Calculated here with PBEsol in VASP 6.6.1: volume per atom and maximum atomic spin moment of 8 crystals of three elements, one row per crystal. Unlike the other columns, the mean atomic mass was not obtained from the calculations. It follows from the formula.

| crystal | structure | volume per atom (Å³) | mean atomic mass (u) | max. spin moment of an atom (μB) |
|---|---|---|---|---|
| VCdSb2 | R3m | 26.26 | 101.72 | 1.77 |
| BaCrS2 | P4/nmm | 22.96 | 63.36 | 3.35 |
| FeCoPd4 | Cm | 13.54 | 90.08 | 3.05 |
| MnRh2Si | Heusler | 12.92 | 72.21 | 3.60 |
| Co2NiRu2 | R3m | 11.83 | 75.74 | 1.69 |
| ZnCuO2 | I-42d | 11.54 | 40.23 | 0.49 |
| LaCrO3 | cubic perovskite | 11.38 | 47.78 | 2.60 |
| MnCoB2 | P2_1/m | 7.81 | 33.87 | 1.50 |

On the whole, volume per atom and mean atomic mass rise together. Where the volume per atom is larger, the mean atomic mass is mostly higher too. An exception is BaCrS2 against Co2NiRu2. Its volume per atom is larger (22.96 Å³ against 11.83 Å³), yet its mean atomic mass is lower (63.36 u against 75.74 u). Among the 3 crystals that contain cobalt, the mean volume per atom comes to 11.06 Å³, while the others have a mean of 17.01 Å³. Looking down the volume per atom column, the values run from 7.81 Å³ for MnCoB2 to 26.26 Å³ for VCdSb2.